**Lattice parameter a and density in a set of crystals of space group P6/mmm that contain rhodium**

Here are lattice parameter a and density for 9 crystals of space group P6/mmm that contain rhodium. Every value was calculated with PBEsol, using VASP.

```
crystal   a (Å)  density (g/cm³)
RhPb      5.664             12.5
LaGa2Rh3  5.572              9.5
RhSn      5.552              9.6
LaRh3B2   5.440              9.7
LuRh3B2   5.320             11.0
LaRh5     5.225             10.7
GdRh5     5.165             11.3
YRh5      5.148             10.2
YNi3Rh2   4.928              9.0
```

Of all entries, RhPb shows the largest lattice parameter a, 5.664 Å, and YNi3Rh2 the smallest, 4.928 Å. For these crystals, knowing the lattice parameter a tells you little about the density.